This section reports calculated density, mean nearest-neighbour distance and band gap for 14 crystals that contain oxygen. All values were obtained with PBE as implemented in the unnamed code.

| crystal | density (g/cm³) | mean nearest-neighbour distance (Å) | band gap (eV) |
|---|---|---|---|
| NaBiO2 (P6_3/mmc) | 5.6 | 2.216 | 0.376 |
| Na2Hf2O5 (P4/mmm) | 6.2 | 2.174 | 1.953 |
| HfRuPb2O6 (P4mm) | 9.6 | 2.134 | 0.000 |
| La2ScAlO6 (R3) | 5.4 | 2.071 | 3.980 |
| Ti4O5 (I4/m) | 4.9 | 2.045 | 0.000 |
| SrCaScVO6 (I-4) | 4.4 | 2.037 | 1.538 |
| LiTiO2 (I4_1/amd) | 4.1 | 2.034 | 0.000 |
| LaTaO4 (C2/c) | 7.5 | 1.992 | 4.147 |
| IrWO4 (P-42_1m) | 10.7 | 1.963 | 0.000 |
| TiVO4 (P2_1/c) | 4.4 | 1.922 | 0.000 |
| CdCu2SnO4 (P-3m1) | 5.8 | 1.920 | 0.000 |
| Re3MoO12 (P4/mmm) | 6.5 | 1.881 | 0.000 |
| CrReO6 (P4/mmm) | 5.5 | 1.848 | 0.000 |
| MgZnSi2O6 (R3) | 4.4 | 1.832 | 4.350 |

For the crystals listed, the band gap gives no reliable indication of the mean nearest-neighbour distance. Band gaps calculated with PBE are usually smaller than measured ones.